Maximum atomic spin moments of crystals of space group Amm2

We calculated the maximum atomic spin moments of 11 crystals of space group Amm2. The method was LDA, and the program was SIESTA 5.4.2. The atomic positions and cells had been relaxed with PBEsol before these runs. The mean atomic mass comes from the formula alone, not from the calculations.

```
crystal      max. spin moment of an atom (μB)  mean atomic mass (u)
FeNiB2                                   0.87                 34.04
FeCoB2                                   0.80                 34.10
MnFe3CoNi3                               3.01                 57.19
MnFe3Co2Pt2                              3.09                 91.31
MnFeCoNi9                                3.01                 58.16
CoIr3Ru2                                 0.56                139.62
FePtB2                                   1.10                 68.14
FePdB2                                   1.33                 45.97
Zr4MnAl7                                 2.11                 50.73
NaLiFe2F6                                3.64                 25.56
Fe3CoNiPd                                2.70                 65.26
```

No clear pattern connects the mean atomic mass with the maximum atomic spin moment in this table. Group the crystals that contain boron. There are 4 of them, with a mean maximum atomic spin moment of 1.03 μB. The others average 2.59 μB.